### Table: Poisson's ratio, lattice parameter c, Young's modulus and mean nearest-neighbour distance of crystals of space group I4_1md that contain oxygen

Calculations with PBEsol in the unnamed plane-wave code gave the Poisson's ratio, lattice parameter c, Young's modulus and mean nearest-neighbour distance listed here. The table holds 7 crystals of space group I4_1md that contain oxygen.

| crystal | Poisson's ratio | c (Å) | Young's modulus (GPa) | mean nearest-neighbour distance (Å) |
|---|---|---|---|---|
| VSiO4 | 0.272 | 5.7306 | 375.3 | 1.7784 |
| AlIrO4 | 0.292 | 5.9687 | 313.9 | 1.8867 |
| NbVO4 | 0.302 | 5.8874 | 271.3 | 1.9483 |
| GaIrO4 | 0.319 | 6.1533 | 261.6 | 1.9281 |
| MoSnO4 | 0.317 | 6.4200 | 237.9 | 2.0177 |
| IrWO4 | 0.367 | 6.2543 | 220.1 | 1.9620 |
| InIrO4 | 0.372 | 6.5248 | 160.2 | 1.9539 |

Crystals with a larger mean nearest-neighbour distance mostly have a lower Young's modulus. The tendency does not hold for MoSnO4 and InIrO4. The mean nearest-neighbour distance is 2.0177 Å for MoSnO4 and 1.9539 Å for InIrO4. The Young's modulus is 237.9 GPa for MoSnO4 and 160.2 GPa for InIrO4, so higher for MoSnO4. The mean nearest-neighbour distance ranges from 1.7784 Å for VSiO4 to 2.0177 Å for MoSnO4. Compare NbVO4 and InIrO4. The mean nearest-neighbour distance is almost equal (1.9483 Å, 1.9539 Å). The Young's modulus is not (271.3 GPa, 160.2 GPa).